**Calculated elastic constant C44, Young's modulus and Poisson's ratio for crystals that contain tellurium**

This table holds the elastic constant C44, Young's modulus and Poisson's ratio of 9 crystals that contain tellurium. The numbers come from PET-OMAD-S calculations run in UPET.

| crystal | structure | C44 (GPa) | Young's modulus (GPa) | Poisson's ratio |
|---|---|---|---|---|
| Ge2TeS | R-3m | 59.70 | 101.7 | 0.22 |
| Mg7Te6Se | R-3m | 35.12 | 76.8 | 0.24 |
| ZnInPTe | R3m | 20.55 | 67.4 | 0.30 |
| GeSnTe2 | P4/mmm | 12.22 | 65.0 | 0.27 |
| Zn4Te3Se | R3m | 20.70 | 62.3 | 0.30 |
| Ge4TeSe3 | R3m | 34.74 | 58.0 | 0.24 |
| Zn2HgTe2Se | P3m1 | 16.53 | 51.0 | 0.33 |
| MgHgTe2 | P3m1 | 8.90 | 29.3 | 0.37 |
| KNaHgTe2 | P-4m2 | 4.78 | 16.1 | 0.39 |

KNaHgTe2 has the highest Poisson's ratio in the table, with 0.39. Ge2TeS has the lowest Poisson's ratio, with 0.22. Crystals with a higher elastic constant C44 tend to have a lower Poisson's ratio. The trend is not strict. For ZnInPTe the elastic constant C44 is 20.55 GPa, for GeSnTe2 it is 12.22 GPa. So ZnInPTe has the higher elastic constant C44. But the Poisson's ratio of ZnInPTe (0.30) is higher than that of GeSnTe2 (0.27).